### Crystals of space group P-4m2: band gaps

This entry gives band gaps for 18 crystals of space group P-4m2. The values come from MS2 calculations in GPAW 26.7.0. The crystal structures come from an earlier relaxation with r2SCAN. The mean atomic mass is not a calculated result. It follows from the formula.

| crystal | mean atomic mass (u) | band gap (eV) |
|---|---|---|
| TiSiC2 | 25.0 | 0.848 |
| Si7Ge | 33.7 | 0.996 |
| Si2GeC | 35.2 | 0.000 |
| ZrSiC2 | 35.8 | 0.000 |
| InBN2 | 38.4 | 0.939 |
| Si7Sn | 39.4 | 0.703 |
| ZnGaN2 | 40.8 | 0.000 |
| ScTaO4 | 48.3 | 2.801 |
| HfTiO4 | 48.4 | 2.843 |
| AlInP2 | 50.9 | 1.889 |
| Li2NbSe2 | 52.9 | 0.000 |
| YTaO4 | 55.6 | 2.615 |
| TaSiC2 | 58.3 | 0.000 |
| LaTaO4 | 64.0 | 2.272 |
| Cs2K3AgTeO2 | 72.3 | 1.559 |
| In2AsP | 83.9 | 0.446 |
| YTaGa3Ag3 | 100.3 | 0.000 |
| GePb2C | 124.8 | 0.000 |

In this table, band gap and mean atomic mass show no clear relation. Mean band gap: 2.418 eV for the 5 crystals that contain oxygen, 0.448 eV for the rest. Down one group: ScTaO4 2.801 eV, YTaO4 2.615 eV, LaTaO4 2.272 eV. The band gap falls at each step.